## Mean nearest-neighbour distance and surface energy of films that contain palladium

Here 8 films that contain palladium are set side by side by their mean nearest-neighbour distance and surface energy. Every value was computed with MACE-MPA-0 using MACE.

```
crystal         crystal structure    film  mean nearest-neighbour distance (Å)  surface energy (J/m²)
Pd3Ir2(001)                  Immm  20.3 Å                               2.7085                  1.748
CoPdGe2(001)                 P2_1   9.7 Å                               2.4537                  0.852
Ti2Pd3(001)                  Cmcm   6.9 Å                               2.6407                  1.442
Pd2BiSb(11-20)              P-6m2   8.4 Å                               2.7156                  0.665
FePdSi2(001)                 P2_1   9.3 Å                               2.3500                  1.492
In3Pd2(11-20)               P-3m1   4.5 Å                               2.7764                  0.713
Fe2PdRu(110)               P4/mmm   4.2 Å                               2.4908                  1.691
PdSe2(001)                   Pa-3  12.7 Å                               2.4690                  0.194
```

Of all the crystals listed, Pd3Ir2(001) has the highest surface energy, namely 1.748 J/m², and PdSe2(001) the lowest, namely 0.194 J/m². The surface energy and the mean nearest-neighbour distance show no clear connection in this table.